**Calculated distance to the site's neighbours and change in volume per atom for point defects in crystals that contain nitrogen**

For 11 point defects in crystals that contain nitrogen, the distance to the site's neighbours and change in volume per atom were calculated with optB88-vdW using CP2K, and the results are collected in the table below.

| crystal | crystal structure | defect | mean distance to neighbours (Å) | change in volume (%) |
|---|---|---|---|---|
| NbN | NiAs type | 25% Ta | 2.206 | -0.54 |
| Ti2NbCN2 | Imm2 | 10% P | 2.368 | 3.91 |
| YSc2In2N5 | R3m | 16.7% Zr | 2.274 | 0.43 |
| Zr2HfN3 | Immm | 16.7% O | 2.354 | 0.28 |
| ZrHf2CN2 | I4mm | 10% Ti | 2.282 | -0.81 |
| Zr2Hf3N5 | C2/m | 20% O | 2.337 | 0.22 |
| ScAlN2 | R-3m | 12.5% Si | 2.445 | 14.66 |
| ScN | rock salt | 12.5% Hf | 2.225 | -0.05 |
| Mg2MoN2Cl | P-6m2 | W-doped, cell of 24 atoms | 2.202 | -0.33 |
| BSbN2 | P3m1 | C-doped, cell of 32 atoms | 1.714 | -0.10 |
| Ca2N | R-3m | 25% C | 2.484 | 4.04 |

Of the crystals listed, Ca2N with 25% C has the largest distance to the site's neighbours, at 2.484 Å, and C-doped BSbN2 the smallest distance to the site's neighbours, at 1.714 Å. Taken as a whole, the table suggests that a larger distance to the site's neighbours usually accompanies a larger change in volume per atom.

C-doped BSbN2 and ZrHf2CN2 with 10% Ti illustrate an exception: the change in volume per atom of C-doped BSbN2 (-0.10 %) is larger than that of ZrHf2CN2 with 10% Ti (-0.81 %), but the distance to the site's neighbours of C-doped BSbN2 (1.714 Å) is smaller than that of ZrHf2CN2 with 10% Ti (2.282 Å). Another exception is found in YSc2In2N5 with 16.7% Zr and Zr2Hf3N5 with 20% O. Although YSc2In2N5 with 16.7% Zr has the larger change in volume per atom, at 0.43 % compared with 0.22 %, its distance to the site's neighbours is smaller, being 2.274 Å against 2.337 Å for Zr2Hf3N5 with 20% O.